### Crystals that contain hafnium: bulk modulus and maximum zone-centre phonon frequency without LO shift

The table below lists the bulk modulus and maximum zone-centre phonon frequency without LO shift of 14 crystals that contain hafnium, all calculated with PET-OMAD-S in UPET 0.3.1.

```
crystal     structure  bulk modulus (GPa)  max. phonon at Γ, no LO shift (cm⁻¹)
BaHfInGe2        Cmmm                57.3                                239.35
HfTa2Si6         C222               164.0                                384.65
ZrHfIn           Ima2               103.3                                246.17
ZrHf2CN2         Imm2               241.7                                621.72
SrHf2W2S6      P4/mmm               102.0                                396.85
Hf3Ti2NbN6       C2/m               272.7                                609.42
Hf2Ta2NbC5       Imm2               269.1                                648.95
ZrHfAu4          C2/m               158.2                                183.19
HfCd           P4/nmm                82.8                                159.04
Hf2Ti2C3N         R3m               238.3                                696.36
Hf4Ti2C3N3         Pm               240.5                                704.80
HfAlIrRu        F-43m               217.6                                286.45
Hf2Ru5N7         C2/m               273.5                                589.66
Zr3HfCN3        Pm-3m               235.9                                560.39
```

The bulk modulus is highest for Hf2Ru5N7, at 273.5 GPa, and lowest for BaHfInGe2, at 57.3 GPa. There is a general tendency for the maximum zone-centre phonon frequency without LO shift to be higher where the bulk modulus is higher. Hf2Ru5N7 goes against this. Its bulk modulus is higher than that of Hf2Ti2C3N (273.5 GPa against 238.3 GPa), yet its maximum zone-centre phonon frequency without LO shift is lower (589.66 cm⁻¹ against 696.36 cm⁻¹). The 6 crystals that contain nitrogen have a mean bulk modulus of 250.4 GPa, whereas the others have a mean of 144.3 GPa.